# Computed formation energy, density and volume per atom for crystals of space group P2/m

Below are calculated values for 13 crystals of space group P2/m. The table gives the formation energy, density and volume per atom, computed with PBE in SIESTA. The mean atomic mass comes from the formula, not from the calculations.

| crystal | formation energy (eV/atom) | density (g/cm³) | volume per atom (Å³) | mean atomic mass (u) |
|---|---|---|---|---|
| ZrSi3O8 | -2.6451 | 4.516 | 9.3 | 25 |
| HfTiNbWN4 | -1.3043 | 10.871 | 10.7 | 70 |
| TiTaV2O8 | -2.6818 | 5.855 | 10.8 | 38 |
| Mg2ZnGeO4 | -1.8550 | 4.753 | 10.9 | 31 |
| Hf3Ti3CN5 | -1.7656 | 9.610 | 11.0 | 63 |
| GaCd4AgO6 | -1.1433 | 7.728 | 12.9 | 60 |
| Nb2O5 | -2.7497 | 4.461 | 14.1 | 38 |
| CoPdRu2Si8 | -0.2952 | 5.460 | 15.0 | 49 |
| ZrCrMo2 | 0.1737 | 8.604 | 16.2 | 84 |
| LiAu2Pt | -0.2610 | 15.116 | 16.4 | 149 |
| Li2ZrNiS4 | -1.1595 | 3.493 | 17.4 | 37 |
| Ta12AlAgPt2 | -0.1844 | 15.867 | 17.6 | 169 |
| Ba2Mg3Zr2Co2 | 0.0981 | 4.732 | 25.3 | 72 |

Of all crystals in the table, Ba2Mg3Zr2Co2 has the largest volume per atom and ZrSi3O8 the smallest. The volume per atom and the formation energy tend to rise together. A larger volume per atom usually comes with a higher formation energy. Nb2O5 and HfTiNbWN4 break the tendency. With 14.1 Å³, Nb2O5 has a larger volume per atom than HfTiNbWN4, which has 10.7 Å³. Yet the formation energy of Nb2O5, -2.7497 eV/atom, is lower than that of HfTiNbWN4, -1.3043 eV/atom. With almost equal volumes per atom (10.7 Å³ and 10.8 Å³), HfTiNbWN4 and TiTaV2O8 still differ clearly in formation energy: -1.3043 eV/atom against -2.6818 eV/atom.